The table lists the density of states near the Fermi level and work function of 8 films that contain titanium. We calculate all values with PBE in SIESTA 5.4.2. We relax all crystal structures with PBEsol before these calculations.

| crystal | crystal structure | film | DOS within 0.2 eV of the Fermi level (states/eV per atom) | work function (eV) |
|---|---|---|---|---|
| TiWPC(11-20) | R3m | 7.8 Å | 0.6 | 4.042 |
| TiNiGe2(100) | Pmn2_1 | 7.7 Å | 0.6 | 4.107 |
| Ti3MnB2C2(100) | – | 9 Å, Mn at the surface | 0.7 | 4.105 |
| TiNbRu2(110) | P4/mmm | 6.5 Å | 0.8 | 4.206 |
| TiWGe(10-10) | P-62m | 18.2 Å | 0.8 | 3.920 |
| Ti2InC(11-20) | P6_3/mmc | 6.2 Å | 0.8 | 3.127 |
| Ti2CoPtSi2(010) | P2_1/m | 7.4 Å | 0.9 | 4.311 |
| TiMo2(010) | P2_1/m | 4.4 Å | 1.4 | 4.012 |

Across the table, the density of states near the Fermi level gives no clear indication of the work function.